Mean nearest-neighbour distance, density and maximum atomic spin moment for crystals of space group Cmmm, as calculated

For 7 crystals of space group Cmmm, the table gives the mean nearest-neighbour distance, density and maximum atomic spin moment. These are calculated values, obtained with r2SCAN in the unnamed plane-wave code. The mean atomic mass is not a result of the calculations. It follows directly from the formula of each crystal.

```
crystal  mean atomic mass (u)  mean nearest-neighbour distance (Å)  density (g/cm³)  max. spin moment of an atom (μB)
TiVO4                    27.1                                 1.92              4.5                              0.83
VSnO4                    38.9                                 1.94              5.9                              0.88
Zr2VWO8                  45.4                                 1.98              6.3                              1.94
FeNiF4                   31.8                                 1.99              4.6                              3.41
NbRuO4                   43.0                                 2.00              6.3                              0.74
FeNi6Pt                  75.4                                 2.48             11.0                              3.16
FeCoPt2                 126.2                                 2.66             15.4                              3.35
```

The density is highest for FeCoPt2, at 15.4 g/cm³, and lowest for TiVO4, at 4.5 g/cm³. There is a tendency for the mean atomic mass and the density to rise together: crystals with a higher mean atomic mass usually have a higher density. If we take the 4 crystals that contain oxygen, their density averages 5.8 g/cm³. For the rest of the table the average is 10.3 g/cm³.